### Mean nearest-neighbour distance, density and formation energy in a set of crystals that contain yttrium

For 12 crystals that contain yttrium, the table gives the mean nearest-neighbour distance, density and formation energy. These values come from calculations with PBEsol, carried out in GPAW. The mean atomic mass is not a calculated result. It follows directly from the formula.

```
crystal       structure  mean nearest-neighbour distance (Å)  density (g/cm³)  formation energy (eV/atom)  mean atomic mass (u)
YHg           rock salt                                3.028              8.7                      −0.333                144.75
YInGeSe4          I-4m2                                2.764              5.7                      −0.812                 84.61
Y2MgAlIr2          Pmma                                2.755              9.2                      −0.639                102.26
YCu                Pnma                                2.715              6.1                      −0.259                 76.23
YAl8Co4          I4/mmm                                2.539              4.9                      −0.530                 41.58
LuYCu6             R-3m                                2.516              8.3                      −0.148                 80.64
CeYCu4Si2Ge2       P4mm                                2.511              7.0                      −0.589                 68.46
YRuB              P-62m                                2.496              7.7                      −0.261                 66.93
Y2ScInN4           P2/m                                2.325              6.3                      −1.374                 49.20
YSc2N3            P-3m1                                2.283              5.0                      −1.963                 36.81
YSc4AlN6             Cm                                2.163              4.7                      −1.813                 31.65
LaYB6C6             R3m                                1.665              4.5                      −0.077                 26.05
```

The density and the formation energy do not appear to be connected in any evident way here. The 3 crystals that contain nitrogen have a mean formation energy of −1.717 eV/atom, the others one of −0.405 eV/atom.